Point defects in crystals that contain oxygen: distance to the site's neighbours, gap between filled and empty levels and change in volume per atom

For 15 point defects in crystals that contain oxygen, the distance to the site's neighbours, gap between filled and empty levels and change in volume per atom were calculated with r2SCAN using the unnamed plane-wave code, and the results are given below.

```
crystal    crystal structure                      defect  mean distance to neighbours (Å)  gap between filled and empty levels (eV)  change in volume (%)
TaBiO4                   P-1  Se-doped, cell of 24 atoms                           2.5547                                     2.351                   5.5
TiO2                  rutile                      25% La                           2.4118                                     1.024                  28.2
GaAgO2                Pna2_1  Se-doped, cell of 32 atoms                           2.3730                                     0.234                   3.7
Zn5CdO6                 P3m1                     16.7% P                           2.3190                                     0.000                   8.7
CaTiO3                  Pnma   S-doped, cell of 40 atoms                           2.2815                                     2.424                   4.3
SrAl4O7                 C2/c   S-doped, cell of 24 atoms                           2.2622                                     4.357                   3.8
SnO2                  rutile                    12.5% Na                           2.2381                                     0.000                   3.0
KNbO3                   Amm2   F-doped, cell of 40 atoms                           2.2257                                     0.000                  −0.7
LaY3O6                  P3m1  Lu-doped, cell of 40 atoms                           2.1782                                     4.516                  −0.4
MgWO4                   P2/c                      25% Cu                           2.0838                                     0.520                  −0.2
YCuO2                   R-3m   S-doped, cell of 52 atoms                           2.0117                                     2.902                   1.6
Ba2ZrTiO6               Amm2  Ga-doped, cell of 40 atoms                           1.9405                                     0.000                  −0.1
GaInCu2O4              P-6m2   F-doped, cell of 48 atoms                           1.8861                                     0.000                   1.0
MgZnO2                Pmc2_1                    12.5% Ga                           1.8834                                     0.000                   1.0
SiO2                  P3_221   N-doped, cell of 27 atoms                           1.7068                                     1.770                   0.8
```

Crystals with a larger distance to the site's neighbours mostly had a larger change in volume per atom as well. One exception was F-doped KNbO3: its distance to the site's neighbours was larger than that of MgZnO2 with 12.5% Ga (2.2257 Å against 1.8834 Å), yet its change in volume per atom was smaller (−0.7 % against 1.0 %). The calculated distance to the site's neighbours was largest for Se-doped TaBiO4 (2.5547 Å) and smallest for N-doped SiO2 (1.7068 Å).